Listed in the table are the volumes per atom of 11 crystals with the zinc-blende structure, computed with LDA using the unnamed code. The mean atomic mass in the table is not a calculated result. It follows directly from the chemical formula.

```
crystal	mean atomic mass (u)	volume per atom (Å³)
TiB	29.34	14.38
CuS	47.80	16.29
ZnS	48.72	18.58
MgS	28.18	21.88
CdS	72.23	23.85
HgS	116.33	24.54
SnS	75.38	31.95
MgTe	75.95	32.28
CaSe	59.52	33.05
InSb	118.29	33.54
CsH	66.96	37.67
```

The volume per atom ranges from 14.38 Å³ for TiB up to 37.67 Å³ for CsH. Crystals with a larger volume per atom tend to have a higher mean atomic mass as well, although the trend is not strict. Look at CsH and HgS to see that the rule is not strict: CsH has a larger volume per atom (37.67 Å³ against 24.54 Å³), but a lower mean atomic mass (66.96 u against 116.33 u). The 6 crystals that contain sulfur have a mean volume per atom of 22.85 Å³, while the rest average 30.18 Å³.

With LDA, we expect volumes a little smaller than measured and, for the same reason, densities a little too high.